Calculated mean nearest-neighbour distance and work function for films with (110) faces

For 13 films with (110) faces we calculated the mean nearest-neighbour distance and work function with r2SCAN in VASP 6.6.1, and the results are gathered in the table below.

```
crystal         crystal structure                     film  mean nearest-neighbour distance (Å)  work function (eV)
CaB6(110)                   Pm-3m                   11.7 Å                               1.8541                 5.2
Ta2Al3Ru5(110)                  –  11 Å, Ta at the surface                               2.5869                 4.9
NbWGe4(110)                  C2/m                   12.4 Å                               2.6627                 4.9
SnAs(110)               rock salt                   12.1 Å                               2.7525                 4.6
Mo(110)                       bcc                   19.9 Å                               2.6952                 4.6
NbAlNi2(110)              Heusler                    4.2 Å                               2.4182                 4.5
Ni3Sn4(110)                  C2/m                    3.8 Å                               2.5285                 4.5
NiW(110)                   P4/mmm                    7.5 Å                               2.5251                 4.4
HfNiSn(110)          half-Heusler                    8.6 Å                               2.5389                 4.2
ScZn(110)               CsCl type                   14.0 Å                               2.8693                 3.9
LiAg(110)                       –  10 Å, Ag at the surface                               2.5990                 3.8
Zr5Te4(110)                  I4/m                    7.6 Å                               2.9090                 3.6
TiMoN(110)                 I4_1md                    5.9 Å                               1.9760                 3.5
```

No clear trend links the work function to the mean nearest-neighbour distance in the data shown here. The mean nearest-neighbour distance ranges from 1.8541 Å for CaB6(110) up to 2.9090 Å for Zr5Te4(110).